# Comparison of distance to the site's neighbours and substitution energy across sodium-doped crystals

Below are the distance to the site's neighbours and substitution energy of 10 sodium-doped crystals. Every value was computed with PET-OMat-S using UPET 0.3.1.

<table>
<tr><th>crystal</th><th>crystal structure</th><th>defect</th><th>mean distance to neighbours (Å)</th><th>substitution energy (eV)</th></tr>
<tr><td>Cu2ZnSnS4</td><td>I-4</td><td>Na-doped, cell of 32 atoms</td><td>2.5954</td><td>−1.00</td></tr>
<tr><td>Zr2HfN3</td><td>Pmmn</td><td>Na-doped, cell of 24 atoms</td><td>2.3598</td><td>2.02</td></tr>
<tr><td>HfTiN</td><td>Cmmm</td><td>Na-doped, cell of 24 atoms</td><td>2.3124</td><td>3.43</td></tr>
<tr><td>GaAs</td><td>zinc blende</td><td>Na-doped, cell of 32 atoms</td><td>2.6883</td><td>1.84</td></tr>
<tr><td>TaNO</td><td>C2/m</td><td>Na-doped, cell of 48 atoms</td><td>2.5585</td><td>6.51</td></tr>
<tr><td>CaMgF4</td><td>P4/mmm</td><td>Na-doped, cell of 24 atoms</td><td>2.3864</td><td>6.38</td></tr>
<tr><td>Zr2V3Fe</td><td>R-3m</td><td>Na-doped, cell of 24 atoms</td><td>3.0740</td><td>3.59</td></tr>
<tr><td>CaAl2O4</td><td>P2_1/m</td><td>Na-doped, cell of 28 atoms</td><td>2.5094</td><td>4.23</td></tr>
<tr><td>Li3PO4</td><td>Pmn2_1</td><td>Na-doped, cell of 32 atoms</td><td>2.2591</td><td>0.73</td></tr>
<tr><td>CaGa2O4</td><td>spinel</td><td>Na-doped, cell of 28 atoms</td><td>2.1829</td><td>4.26</td></tr>
</table>

There is no clear trend linking the substitution energy to the distance to the site's neighbours in this set. Taking only the 3 crystals that contain calcium, the mean substitution energy is 4.96 eV. For the others it is 2.45 eV. In this set, Na-doped Cu2ZnSnS4 has the lowest substitution energy, at −1.00 eV, and Na-doped TaNO the highest substitution energy, at 6.51 eV. All defects are taken as neutral, with energies referred to the pure elements for any atoms added or removed.